I ran r2SCAN calculations in VASP for 11 germanium-doped crystals, and the table gives their distance to the site's neighbours and maximum gap near the Fermi level.

```
crystal,crystal structure,defect,mean distance to neighbours (Å),max. gap near the Fermi level (eV)
AlGa2AsP2,P3m1,"Ge-doped, cell of 24 atoms",2.439,1.1
Al4As3P,Pmm2,"Ge-doped, cell of 32 atoms",2.448,1.3
AlCuO2,R-3m,"Ge-doped, cell of 28 atoms",1.915,1.6
BeAg2SnS4,I-4,"Ge-doped, cell of 32 atoms",2.245,1.5
CaBi2O4,Imma,"Ge-doped, cell of 28 atoms",1.802,2.1
Ga3As2P,Cm,"Ge-doped, cell of 24 atoms",2.427,1.0
In4SbP3,P-43m,"Ge-doped, cell of 32 atoms",2.619,0.4
LaAlO3,Cmcm,"Ge-doped, cell of 30 atoms",1.883,2.4
Al4SbP3,Cm,"Ge-doped, cell of 32 atoms",2.473,0.8
SnSe2O6,Pa-3,"Ge-doped, cell of 36 atoms",1.893,3.7
BeSiAs2,I-42d,"Ge-doped, cell of 32 atoms",2.330,0.9
```

The distance to the site's neighbours and the maximum gap near the Fermi level tend to move in opposite directions in this set. An exception to this is Ge-doped Al4As3P. Its distance to the site's neighbours (2.448 Å) is larger than that of Ge-doped BeSiAs2 (2.330 Å), yet its maximum gap near the Fermi level (1.3 eV) is larger than the 0.9 eV of Ge-doped BeSiAs2.

The 4 crystals that contain oxygen have a mean maximum gap near the Fermi level of 2.5 eV, the others a mean of 1.0 eV. Ge-doped AlCuO2 and Ge-doped SnSe2O6 have nearly the same distance to the site's neighbours (1.915 Å and 1.893 Å) but clearly different values of the maximum gap near the Fermi level (1.6 eV and 3.7 eV).